## Crystals that contain lithium compared by band gap and elastic constant C13

The table below lists the calculated band gap and elastic constant C13 of 6 crystals that contain lithium. All values were obtained with PBE in CP2K.

| crystal | band gap (eV) | C13 (GPa) |
|---|---|---|
| LiAsSe2 (R-3m) | 0.793 | 21 |
| Li3N (P6/mmm) | 1.059 | 7 |
| LiPbP (P4_2/mmc) | 0.000 | 24 |
| Li2Ag (P6/mmm) | 0.000 | 15 |
| LiCuBrF (R3m) | 0.606 | 21 |
| Li3P (P6/mmm) | 1.100 | 0 |

Broadly speaking, elastic constant C13 and band gap move in opposite directions in this table. One departure from the rule concerns LiAsSe2 and Li2Ag. Although LiAsSe2 has the higher elastic constant C13 (21 GPa, compared with 15 GPa), its band gap of 0.793 eV is larger than the 0.000 eV of Li2Ag. As a rule, PBE yields band gaps that are somewhat smaller than the measured values.